## Calculated mean nearest-neighbour distance, density of states near the Fermi level and Fermi velocity of crystals that contain niobium

The data set covers 10 crystals that contain niobium. For each of them it gives the mean nearest-neighbour distance, density of states near the Fermi level and Fermi velocity, calculated with MS2 using VASP 6.6.1.

| crystal | mean nearest-neighbour distance (Å) | DOS within 0.2 eV of the Fermi level (states/eV per atom) | mean Fermi velocity (×10⁵ m/s) |
|---|---|---|---|
| TiNbN2 (P-6m2) | 2.1760 | 0.63 | 2.422 |
| NbN (wurtzite) | 1.9667 | 0.27 | 3.095 |
| Nb3Si (Cu3Au type) | 2.8604 | 0.98 | 3.384 |
| NbP (NiAs type) | 2.5427 | 0.65 | 3.489 |
| NbN (NiAs type) | 2.2220 | 0.19 | 4.317 |
| NbC (zinc blende) | 2.0860 | 0.45 | 5.785 |
| NbRe (Cmmm) | 2.7472 | 0.55 | 7.231 |
| NbW (Cmmm) | 2.7766 | 0.62 | 7.549 |
| ZrNbCN (P4/mmm) | 2.2519 | 0.36 | 7.864 |
| NbB2 (P6/mmm) | 1.9987 | 0.34 | 8.447 |

Of all entries, Nb3Si has the highest density of states near the Fermi level (0.98 states/eV per atom) and NbN (NiAs type) the lowest (0.19 states/eV per atom). A higher density of states near the Fermi level usually goes with a larger mean nearest-neighbour distance in this table, with some exceptions. Not every pair follows this. TiNbN2 has a higher density of states near the Fermi level than NbRe, 0.63 states/eV per atom against 0.55 states/eV per atom, yet its mean nearest-neighbour distance is smaller: 2.1760 Å against 2.7472 Å. Likewise, NbP has a higher density of states near the Fermi level than NbW (0.65 states/eV per atom and 0.62 states/eV per atom, respectively), while its mean nearest-neighbour distance is smaller than that of NbW (2.5427 Å against 2.7766 Å).